# Table of ionisation energy and minimum direct gap for films with (110) faces that contain oxygen

For 6 films with (110) faces that contain oxygen, the table gives the ionisation energy and minimum direct gap as calculated with r2SCAN in VASP. Structures come from an earlier relaxation with LDA.

```json
[
  {"crystal": "SrO(110)", "crystal structure": "rock salt", "film": "7.2 Å", "ionisation energy (eV)": 3.2, "minimum direct gap (eV)": 2.3},
  {"crystal": "CdO(110)", "crystal structure": "zinc blende", "film": "10.6 Å", "ionisation energy (eV)": 5.9, "minimum direct gap (eV)": 0.6},
  {"crystal": "SiO2(110)", "crystal structure": "C222_1", "film": "4.3 Å", "ionisation energy (eV)": 8.8, "minimum direct gap (eV)": 6.4},
  {"crystal": "CsKO(110)", "crystal structure": "half-Heusler", "film": "11.7 Å", "ionisation energy (eV)": 2.2, "minimum direct gap (eV)": 1.4},
  {"crystal": "HfO2(110)", "crystal structure": "rutile", "film": "10.1 Å", "ionisation energy (eV)": 7.3, "minimum direct gap (eV)": 3.5},
  {"crystal": "TiO2(110)", "crystal structure": "P4_2/mnm", "film": "6.4 Å", "ionisation energy (eV)": 7.9, "minimum direct gap (eV)": 2.8}
]
```

- SiO2(110) has the largest minimum direct gap in the table, 6.4 eV, and CdO(110) the smallest minimum direct gap, 0.6 eV.
- Minimum direct gap and ionisation energy mostly rise together: a larger minimum direct gap usually means a higher ionisation energy.
- SrO(110) goes against this: its minimum direct gap is larger than that of CdO(110) (2.3 eV against 0.6 eV), yet its ionisation energy is lower (3.2 eV against 5.9 eV).